**Table of band gaps for a set of crystals of space group R-3c that contain oxygen**

This report covers 6 crystals of space group R-3c that contain oxygen. Their band gaps were obtained from PBE calculations carried out in VASP and are given in the following table. It should be stated that the mean atomic mass follows from the formula alone and is not a calculated quantity.

| crystal | mean atomic mass (u) | band gap (eV) |
|---|---|---|
| Tl3O2 | 129 | 0.0 |
| Si3O | 25 | 0.0 |
| Sn3O2 | 78 | 0.0 |
| Sr3AgIrO6 | 60 | 0.4 |
| TiHgO3 | 59 | 1.4 |
| La2O3 | 65 | 3.8 |

The data do not show any evident connection between the band gap and the mean atomic mass. As a rule, PBE yields band gaps that are smaller than measured ones.